### Calculated density of states near the Fermi level, Fermi velocity, density and mean nearest-neighbour distance of crystals that contain molybdenum

For 12 crystals that contain molybdenum we calculated the density of states near the Fermi level, Fermi velocity, density and mean nearest-neighbour distance with rev-vdW-DF2 in VASP 6.6.1. The values are set out in the following table.

| crystal | DOS within 0.2 eV of the Fermi level (states/eV per atom) | mean Fermi velocity (×10⁵ m/s) | density (g/cm³) | mean nearest-neighbour distance (Å) |
|---|---|---|---|---|
| MoN (WC type) | 0.553 | 6.199 | 9.1 | 2.18 |
| ZrMoN2 (P-3m1) | 0.328 | 3.536 | 8.1 | 2.22 |
| NiMo (WC type) | 0.984 | 4.387 | 9.7 | 2.64 |
| W3Mo (P2/m) | 0.502 | 7.299 | 16.9 | 2.74 |
| WMo (CsCl type) | 0.522 | 6.339 | 14.7 | 2.74 |
| Ti2AlMo (P4/mmm) | 0.676 | 3.494 | 5.7 | 2.72 |
| Al3Mo (I4/mmm) | 0.779 | 3.051 | 4.9 | 2.68 |
| TiMo (CsCl type) | 1.713 | 4.204 | 7.7 | 2.72 |
| MoS2 (CdI2 type) | 0.419 | 3.836 | 5.0 | 2.43 |
| MoO2 (P-3m1) | 0.530 | 3.231 | 6.1 | 2.04 |
| Ti2CuMo (P4/mmm) | 0.977 | 3.156 | 7.1 | 2.68 |
| Ti2NiMo (P4/mmm) | 0.923 | 2.885 | 7.2 | 2.66 |

The data suggest that the density is generally higher for crystals with a higher Fermi velocity. This does not hold for every pair. MoS2 has the higher Fermi velocity (3.836 ×10⁵ m/s against 2.885 ×10⁵ m/s for Ti2NiMo), yet its density is lower: 5.0 g/cm³ against 7.2 g/cm³.